**Crystals that contain zinc: net spin moments per atom**

Calculated net spin moments per atom of 10 crystals that contain zinc are given below. Method: r2SCAN. Program: VASP 6.6.1. All crystal structures come from a prior relaxation with PBE+U. Mean atomic mass: from the formula, not from the calculations.

| crystal | mean atomic mass (u) | net moment per atom (μB) |
|---|---|---|
| KZnFeF6 (Imma) | 30.5 | 0.000 |
| Rb2V2ZnO7 (Cc) | 37.5 | 0.000 |
| ZnNiSn2O6 (R3) | 45.7 | 0.000 |
| Mn2ZnO3 (Immm) | 37.2 | 0.000 |
| ZnCrF5 (C2/c) | 30.3 | 0.000 |
| Zn2Cr3FeO8 (C2/m) | 33.6 | 0.143 |
| MgMnZn8O10 (P3m1) | 38.1 | 0.249 |
| ZnCrTl2F7 (Ima2) | 59.9 | 0.273 |
| ScZn2CrO5 (P6_3/mmc) | 34.2 | 0.333 |
| MnZnO3 (R-3) | 33.7 | 0.600 |

Sorting by mean atomic mass gives no clear pattern in net spin moment per atom. The 3 crystals that contain manganese have a mean net spin moment per atom of 0.283 μB, the others one of 0.107 μB. The mean atomic mass of Rb2V2ZnO7 (37.5 u) is close to that of MgMnZn8O10 (38.1 u). Their net spin moments per atom differ clearly: 0.000 μB against 0.249 μB.